Effective electron mass, effective hole mass and band gap in a set of crystals of space group R3

The effective electron mass, effective hole mass and band gap shown for the following 7 crystals of space group R3 were obtained by calculation, with r2SCAN as the method and the unnamed code as the code. All geometries had been relaxed with PBEsol prior to the calculations reported here. The mean atomic mass in the table follows from the chemical formula alone.

| crystal | electron mass (mₑ) | hole mass (mₑ) | band gap (eV) | mean atomic mass (u) |
|---|---|---|---|---|
| Li7NbO6 | 2.77 | 1.249 | 4.3 | 17 |
| Zr3Si3N8 | 1.09 | 1.537 | 2.9 | 34 |
| Zn3TeO6 | 0.26 | 1.907 | 1.9 | 42 |
| MgCdGeSnO6 | 0.26 | 1.914 | 2.2 | 42 |
| AlGa2InS6 | 0.14 | 0.624 | 1.7 | 47 |
| Hf3Si3N8 | 0.98 | 1.601 | 3.2 | 52 |
| Lu4Y2O9 | 0.81 | 0.960 | 4.8 | 68 |

In most cases, a crystal whose effective electron mass is larger also has a larger band gap. Compare Zr3Si3N8 with Lu4Y2O9: the effective electron mass is 1.09 mₑ for Zr3Si3N8 and 0.81 mₑ for Lu4Y2O9, so Zr3Si3N8 has the larger effective electron mass. Its band gap, however, is smaller, 2.9 eV against 4.8 eV. The effective electron mass ranges from 0.14 mₑ for AlGa2InS6 to 2.77 mₑ for Li7NbO6.